### Density of states near the Fermi level and Drude plasma energy of selected crystals that contain tungsten

The table lists the density of states near the Fermi level and Drude plasma energy of 7 crystals that contain tungsten, calculated at the PBEsol level with GPAW.

| crystal | structure | DOS within 0.2 eV of the Fermi level (states/eV per atom) | Drude plasma energy (eV) |
|---|---|---|---|
| VWSi2Ge2 | Amm2 | 0.352 | 3.72 |
| NbWSiC | P3m1 | 0.656 | 3.92 |
| VWC | Pmn2_1 | 0.513 | 4.82 |
| TaW2 | CdI2 type | 0.432 | 7.36 |
| V3W | P4/mmm | 1.400 | 7.54 |
| PtWMo2 | P4/mmm | 0.809 | 7.67 |
| Nb2W | P-3m1 | 0.892 | 7.85 |

In general, the density of states near the Fermi level is higher where the Drude plasma energy is higher, although the relation is not strict. This tendency is not without exceptions. Although TaW2 has the higher Drude plasma energy (7.36 eV against 3.92 eV for NbWSiC), its density of states near the Fermi level of 0.432 states/eV per atom is lower than that of NbWSiC, 0.656 states/eV per atom. V3W and PtWMo2 are almost identical in Drude plasma energy, with 7.54 eV and 7.67 eV, but differ markedly in density of states near the Fermi level: 1.400 states/eV per atom against 0.809 states/eV per atom. The density of states near the Fermi level ranges from 0.352 states/eV per atom for VWSi2Ge2 to 1.400 states/eV per atom for V3W.